For 11 crystals that contain cadmium, mean nearest-neighbour distance and minimum direct gap were calculated with PBEsol using Quantum ESPRESSO. The results are tabulated below.

| crystal | mean nearest-neighbour distance (Å) | minimum direct gap (eV) |
|---|---|---|
| Cd3Te2Se (Imm2) | 2.699 | 0.44 |
| Zn2CdHgTe4 (R3m) | 2.693 | 0.21 |
| AlCd2AgTe4 (I-42m) | 2.692 | 0.85 |
| Zn3Cd5Se7S (R3m) | 2.520 | 0.51 |
| Mg7CdTe2S6 (P3m1) | 2.490 | 0.69 |
| CdHgSnS4 (I-4) | 2.454 | 0.90 |
| Zn2Cd3TeS4 (I-4m2) | 2.452 | 0.51 |
| Zn6CdHgS8 (P3m1) | 2.348 | 0.79 |
| Be4CdS5 (R3m) | 2.126 | 1.83 |
| Ga3InCd2O8 (R-3m) | 2.044 | 1.43 |
| CdPtF6 (R-3) | 1.980 | 2.19 |

A larger minimum direct gap generally goes with a smaller mean nearest-neighbour distance in this set. AlCd2AgTe4 departs from this. Its minimum direct gap is larger than that of Zn2Cd3TeS4 (0.85 eV against 0.51 eV), yet its mean nearest-neighbour distance is larger (2.692 Å against 2.452 Å). Separating the 5 crystals that contain tellurium gives a mean minimum direct gap of 0.54 eV for them and 1.27 eV for the rest. Of the crystals listed, CdPtF6 has the largest minimum direct gap (2.19 eV) and Zn2CdHgTe4 the smallest minimum direct gap (0.21 eV).